**Calculated longitudinal speed of sound, transverse speed of sound, Fermi velocity and density of states near the Fermi level: crystals that contain tungsten**

This table gives calculated values of the longitudinal speed of sound, transverse speed of sound, Fermi velocity and density of states near the Fermi level for 11 crystals that contain tungsten. All values come from PBE calculations run in VASP 6.6.1.

| crystal | longitudinal speed of sound (km/s) | transverse speed of sound (km/s) | mean Fermi velocity (×10⁵ m/s) | DOS within 0.2 eV of the Fermi level (states/eV per atom) |
|---|---|---|---|---|
| PtW3 (Cu3Au type) | 4.861 | 2.5 | 6.055 | 0.77 |
| TaW (Cmmm) | 4.418 | 2.1 | 6.318 | 0.76 |
| TaW (Imma) | 4.540 | 2.3 | 5.680 | 0.69 |
| WMo (Cmme) | 5.636 | 3.0 | 7.197 | 0.55 |
| ZrWSi (P3m1) | 4.615 | 2.0 | 3.823 | 0.55 |
| VWN2 (Imm2) | 7.617 | 4.5 | 3.843 | 0.53 |
| WC (zinc blende) | 4.915 | 1.5 | 4.469 | 0.52 |
| NbWMo2 (Heusler) | 5.784 | 3.1 | 6.985 | 0.47 |
| TiWC2 (P4/mmm) | 7.663 | 4.6 | 6.932 | 0.38 |
| HfWC (P3m1) | 5.193 | 2.8 | 2.206 | 0.33 |
| WC (wurtzite) | 5.234 | 2.2 | 3.347 | 0.25 |

Of all crystals in the table, TiWC2 has the highest longitudinal speed of sound (7.663 km/s), and TaW (Cmmm) has the lowest longitudinal speed of sound (4.418 km/s). As a tendency, a crystal with a higher transverse speed of sound also has a higher longitudinal speed of sound. TaW (Imma) and WC (zinc blende) go against this tendency. The transverse speed of sound is 2.3 km/s for TaW (Imma) and 1.5 km/s for WC (zinc blende), so it is higher for TaW (Imma), but the longitudinal speed of sound of TaW (Imma) is lower: 4.540 km/s compared with 4.915 km/s. A further exception appears when PtW3 is compared with WC (wurtzite). The transverse speed of sound of PtW3 is higher, at 2.5 km/s versus 2.2 km/s, while the longitudinal speed of sound of PtW3 is lower, at 4.861 km/s versus 5.234 km/s.